Band gap, electron affinity and ionisation energy for single layers

For 10 single layers, the table lists band gap, electron affinity and ionisation energy as calculated at the r2SCAN+rVV10 level in the unnamed plane-wave code. I took the structures from an earlier relaxation at the rVV10 level.

| crystal | band gap (eV) | electron affinity (eV) | ionisation energy (eV) |
|---|---|---|---|
| MnFeH4O4 | 0.2 | 1.26 | 1.41 |
| WMoTe4 | 1.1 | 3.85 | 4.95 |
| GeSnBi4Te8 | 0.9 | 4.32 | 5.23 |
| Sb4Se3S3 | 1.0 | 4.39 | 5.40 |
| VCrP2Se8 | 0.3 | 5.22 | 5.47 |
| Bi4Se3S3 | 1.3 | 4.29 | 5.62 |
| GeSnBi4S8 | 0.9 | 5.26 | 6.17 |
| MnZnCl4 | 3.0 | 3.98 | 6.96 |
| CdNiCl4 | 2.6 | 5.18 | 7.79 |
| FeCl3 | 1.3 | 6.55 | 7.88 |

On the whole, the ionisation energy rises with the electron affinity, though not for every pair. The tendency does not hold for Sb4Se3S3 and MnZnCl4. Although Sb4Se3S3 has the larger electron affinity, 4.39 eV compared with 3.98 eV, its ionisation energy of 5.40 eV is lower than the 6.96 eV of MnZnCl4. GeSnBi4S8 and CdNiCl4 likewise go against the tendency. Although GeSnBi4S8 has the larger electron affinity of the two, at 5.26 eV versus 5.18 eV for CdNiCl4, its ionisation energy of 6.17 eV is lower than that of CdNiCl4, which is 7.79 eV. FeCl3 has the largest electron affinity in the table, at 6.55 eV, and MnFeH4O4 the smallest, at 1.26 eV.